Exercise: comparing maximum shift of a host atom and defect formation energy across oxygen interstitials in crystals that contain copper

In this exercise we look at 16 oxygen interstitials in crystals that contain copper. For each one, the maximum shift of a host atom and defect formation energy were calculated with MACE-MPA-0, using MACE.

```json
[
  {"crystal": "Zr3ZnCu2", "crystal structure": "Fd-3m", "defect": "O interstitial, cell of 25 atoms", "max. shift of a host atom (Å)": 0.03, "defect formation energy (eV)": -5.502},
  {"crystal": "Al5Cu", "crystal structure": "P-3m1", "defect": "O interstitial, cell of 25 atoms", "max. shift of a host atom (Å)": 0.14, "defect formation energy (eV)": -3.922},
  {"crystal": "Al4CuIr", "crystal structure": "I422", "defect": "O interstitial, cell of 25 atoms", "max. shift of a host atom (Å)": 0.18, "defect formation energy (eV)": -4.271},
  {"crystal": "TiAl8Cu2Rh", "crystal structure": "P422", "defect": "O interstitial, cell of 25 atoms", "max. shift of a host atom (Å)": 0.19, "defect formation energy (eV)": -4.187},
  {"crystal": "Ga2InCuO4", "crystal structure": "P-6m2", "defect": "O interstitial, cell of 33 atoms", "max. shift of a host atom (Å)": 0.20, "defect formation energy (eV)": -1.511},
  {"crystal": "MgCu2", "crystal structure": "cubic Laves", "defect": "O interstitial, cell of 25 atoms", "max. shift of a host atom (Å)": 0.21, "defect formation energy (eV)": -1.835},
  {"crystal": "SrHfCu2Sb4", "crystal structure": "P4mm", "defect": "O interstitial, cell of 33 atoms", "max. shift of a host atom (Å)": 0.28, "defect formation energy (eV)": -2.361},
  {"crystal": "GaInCu2O4", "crystal structure": "P-3m1", "defect": "O interstitial, cell of 33 atoms", "max. shift of a host atom (Å)": 0.30, "defect formation energy (eV)": -0.332},
  {"crystal": "ScInCu2O4", "crystal structure": "R-3m", "defect": "O interstitial, cell of 33 atoms", "max. shift of a host atom (Å)": 0.30, "defect formation energy (eV)": -0.444},
  {"crystal": "CuSn", "crystal structure": "NiAs type", "defect": "O interstitial, cell of 33 atoms", "max. shift of a host atom (Å)": 0.40, "defect formation energy (eV)": -0.915},
  {"crystal": "Al2Cu", "crystal structure": "CdI2 type", "defect": "O interstitial, cell of 28 atoms", "max. shift of a host atom (Å)": 0.42, "defect formation energy (eV)": -3.994},
  {"crystal": "InCuSe2", "crystal structure": "P-4m2", "defect": "O interstitial, cell of 33 atoms", "max. shift of a host atom (Å)": 0.58, "defect formation energy (eV)": -0.350},
  {"crystal": "Cu3Se2", "crystal structure": "P-42_1m", "defect": "O interstitial, cell of 31 atoms", "max. shift of a host atom (Å)": 0.59, "defect formation energy (eV)": -0.216},
  {"crystal": "CuO", "crystal structure": "P4_2/mmc", "defect": "O interstitial, cell of 33 atoms", "max. shift of a host atom (Å)": 0.68, "defect formation energy (eV)": 1.344},
  {"crystal": "GaCu2BSe4", "crystal structure": "I-4", "defect": "O interstitial, cell of 33 atoms", "max. shift of a host atom (Å)": 0.81, "defect formation energy (eV)": -1.282},
  {"crystal": "CuH", "crystal structure": "wurtzite", "defect": "O interstitial, cell of 49 atoms", "max. shift of a host atom (Å)": 1.01, "defect formation energy (eV)": -0.564}
]
```

The largest maximum shift of a host atom in the table belongs to the O interstitial in CuH (1.01 Å). The smallest belongs to the O interstitial in Zr3ZnCu2 (0.03 Å). There is a clear tendency here: where the defect formation energy is higher, the maximum shift of a host atom is usually larger too. Compare the O interstitial in GaInCu2O4 and the O interstitial in GaCu2BSe4. The O interstitial in GaInCu2O4 has the higher defect formation energy, −0.332 eV against −1.282 eV. But its maximum shift of a host atom, 0.30 Å, is smaller than the 0.81 Å of the O interstitial in GaCu2BSe4. The 3 crystals that contain selenium have a mean maximum shift of a host atom of 0.66 Å. For the others, the mean is 0.33 Å.